Crystals that contain calcium: volume per atom and formation energy

The numbers below are calculated, not measured. They give volume per atom and formation energy for 14 crystals that contain calcium, from PBEsol runs in VASP 6.6.1. I didn't calculate the mean atomic mass. It's taken from the formula of each crystal.

| crystal | volume per atom (Å³) | mean atomic mass (u) | formation energy (eV/atom) |
|---|---|---|---|
| CaZrNi2Sb2 (R3m) | 19.734 | 82 | -0.76 |
| CaNbSnPbO6 (F-43m) | 13.227 | 55 | -2.10 |
| CaSc2ZrO6 (I-42m) | 12.030 | 32 | -3.26 |
| SrCaSn2O6 (Amm2) | 13.345 | 46 | -2.26 |
| SrCaHf2O6 (Pmm2) | 13.681 | 58 | -3.43 |
| Ca2SeSO2 (R3m) | 18.564 | 37 | -1.73 |
| BaCa (CsCl type) | 49.487 | 89 | 0.03 |
| CaCo2P2 (I4/mmm) | 13.604 | 44 | -0.95 |
| CaGeH6 (R-3) | 9.453 | 15 | 0.01 |
| Ca3TaO4 (Pm-3m) | 12.334 | 46 | -2.47 |
| CaZr2Pb2 (P4/nmm) | 27.811 | 127 | 0.05 |
| Sr2CaSn3O9 (P4/mmm) | 13.290 | 48 | -2.27 |
| Ca4CoNiO6 (C2/m) | 11.975 | 31 | -2.35 |
| CaCl2 (rutile) | 27.784 | 37 | -2.44 |

Of all these crystals, BaCa has the largest volume per atom and CaGeH6 the smallest. The values are 49.487 Å³ and 9.453 Å³. There is a rough trend. A higher mean atomic mass mostly comes with a larger volume per atom. The trend breaks for CaNbSnPbO6 and CaCl2. Their mean atomic masses are 55 u and 37 u, their volumes per atom 13.227 Å³ and 27.784 Å³. So CaNbSnPbO6 has the higher mean atomic mass but a smaller volume per atom. Group the crystals by whether they contain oxygen. The 8 that do have a mean volume per atom of 13.556 Å³. The others come to 24.645 Å³.